The table gives calculated values of the density and band gap for 8 crystals of space group Amm2 that contain oxygen. The calculations were done in Quantum ESPRESSO with PBEsol.

| crystal | density (g/cm³) | band gap (eV) |
|---|---|---|
| SrCaZr2O6 | 4.78 | 3.524 |
| La2YScO6 | 5.72 | 3.289 |
| HfPbO3 | 10.16 | 2.602 |
| Hf2TlSbO6 | 9.19 | 2.598 |
| KScTi2O6 | 3.93 | 2.426 |
| NbWO5 | 6.29 | 0.000 |
| TaWO5 | 7.82 | 0.000 |
| ZrHf2NbO8 | 8.59 | 0.000 |

No clear tendency links the band gap to the density in these results.

It should be kept in mind that these calculations cannot tell whether every one of these crystals can be made. Some of them exist only on paper.